Computed lattice parameter a and lattice parameter b for crystals of space group I222

For 6 crystals of space group I222, I calculated the lattice parameter a and lattice parameter b with r2SCAN as implemented in GPAW 26.7.0. The results are collected in the following table.

<table>
<tr><th>crystal</th><th>a (Å)</th><th>b (Å)</th></tr>
<tr><td>HfTa4NbSi12</td><td>4.82</td><td>8.3259</td></tr>
<tr><td>GaInS2</td><td>6.32</td><td>7.6560</td></tr>
<tr><td>AlGaIn2Se4</td><td>6.49</td><td>7.9644</td></tr>
<tr><td>GaInSe2</td><td>6.55</td><td>7.9204</td></tr>
<tr><td>InTlS2</td><td>6.76</td><td>7.8331</td></tr>
<tr><td>GaInTe2</td><td>6.97</td><td>8.3433</td></tr>
</table>

In this set, the lattice parameter b is largest for GaInTe2 and smallest for GaInS2. Within this set, the lattice parameter a and the lattice parameter b vary without any evident connection. The lattice parameter b increases monotonically along GaInS2 7.6560 Å, GaInSe2 7.9204 Å, GaInTe2 8.3433 Å, where only one element changes down a group.